All 13 crystals that contain niobium in the table were run through VASP with PBE+U to obtain their volume per atom, maximum atomic spin moment and formation energy.

```
crystal	structure	volume per atom (Å³)	max. spin moment of an atom (μB)	formation energy (eV/atom)
KNbV2O8	R-3	17.31	0.0	-2.571
Nb2CoPb3O9	Cm	14.19	2.7	-2.216
Sr3Nb2VO9	P-3m1	13.48	2.4	-3.169
Nb4Co3O12F2	R-3m	13.22	2.8	-2.419
Ca2NbNiO6	P2_1/m	11.95	1.5	-2.722
NaNbCr2O6	R3	11.31	3.0	-2.518
SrNb2Ni2O9	Aea2	14.90	2.0	-2.290
Ti2Nb6MnO21	Cm	13.80	3.1	-2.988
Nb2CrO6	P4_2/mnm	11.77	3.2	-2.805
Nb5VCr3O21	Cm	13.59	2.8	-2.603
Li2NbMn3O8	Cc	10.95	3.9	-2.374
CsNb2VO8	P-3	20.06	0.0	-2.676
SrNb2Cr2O9	Cmc2_1	13.45	3.0	-2.789
```

As a rule, though with exceptions, the volume per atom is smaller in crystals whose maximum atomic spin moment is larger. An exception is Ti2Nb6MnO21 against Ca2NbNiO6. Its maximum atomic spin moment is larger (3.1 μB against 1.5 μB), yet its volume per atom is larger (13.80 Å³ against 11.95 Å³). Averaged over the 4 crystals that contain vanadium, the maximum atomic spin moment is 1.3 μB. The remaining crystals average 2.8 μB.

These calculations do not show whether all of these crystals can be made. Some exist only on paper.